### Crystals of four elements: mean nearest-neighbour distance and band gap

This table covers 9 crystals of four elements. Their mean nearest-neighbour distance and band gap were calculated with HISS using the unnamed plane-wave code.

| crystal | mean nearest-neighbour distance (Å) | band gap (eV) |
|---|---|---|
| GaNi4Sn2Sb (I4/mmm) | 2.4709 | 0.0 |
| Hf2SiGeO8 (I-4m2) | 1.7439 | 8.2 |
| MgGaInO4 (R3m) | 1.9716 | 4.9 |
| Nb2MoCN2 (I4/mmm) | 2.1030 | 0.0 |
| KLiNb2O6 (R3) | 1.9621 | 4.8 |
| Zr2Ti2SiGe (P4mm) | 2.6165 | 0.0 |
| TiNbSi3Ge (C2) | 2.5352 | 0.0 |
| AlGa2Ag3O6 (C2/m) | 1.9733 | 3.2 |
| Ni4Sn2BiSb (I4/mmm) | 2.5800 | 0.0 |

In most cases, a crystal whose mean nearest-neighbour distance is larger has a smaller band gap. Against the trend, MgGaInO4 combines a larger mean nearest-neighbour distance than KLiNb2O6 (1.9716 Å versus 1.9621 Å) with a larger band gap (4.9 eV versus 4.8 eV). The mean nearest-neighbour distance ranges from 1.7439 Å for Hf2SiGeO8 to 2.6165 Å for Zr2Ti2SiGe.